Comparing mean nearest-neighbour distance and effective electron mass across crystals that contain lithium

The table below lists the mean nearest-neighbour distance and effective electron mass of 16 crystals that contain lithium, and every value in it was calculated with PBEsol in VASP 6.6.1.

```
crystal               mean nearest-neighbour distance (Å)  electron mass (mₑ)
Li2CN2 (I4/mmm)                                      1.56                 0.7
Li3NbO4 (Pnma)                                       1.88                 0.7
Li8TiSnO8 (Amm2)                                     1.91                 0.7
Li2TaSbO6 (R3)                                       1.97                 0.7
Li4Sn2SO5 (Cm)                                       1.99                 0.4
SrLi2Nb2O7 (Cmcm)                                    2.00                 0.5
Li2Nb2PbO7 (I4/mmm)                                  2.03                 0.4
Li4YTaO6 (C2)                                        2.04                 0.8
Li5Cl2F3 (R-3m)                                      2.20                 0.7
LiGaS2 (R3m)                                         2.24                 0.2
LiGaSeS (I2_12_12_1)                                 2.35                 0.3
Li4HgP2 (R-3m)                                       2.47                 0.4
LiSbS3 (R3c)                                         2.48                 0.5
LiAsSe2 (R3m)                                        2.70                 0.2
KLiBr2 (P4/mmm)                                      3.07                 0.4
Na3LiTe2 (Pn-3m)                                     3.07                 0.2
```

Two crystals can be alike in one property and quite different in another. Li2Nb2PbO7 and Li4YTaO6 have nearly the same mean nearest-neighbour distance, 2.03 Å and 2.04 Å, but their effective electron mass differs clearly, at 0.4 mₑ and 0.8 mₑ. The mean nearest-neighbour distance and the effective electron mass generally move in opposite directions here: where the mean nearest-neighbour distance is larger, the effective electron mass is usually smaller. Not every pair follows the trend, however. KLiBr2 has a larger mean nearest-neighbour distance than LiGaS2, with 3.07 Å compared with 2.24 Å, but its effective electron mass of 0.4 mₑ is larger than the 0.2 mₑ of LiGaS2.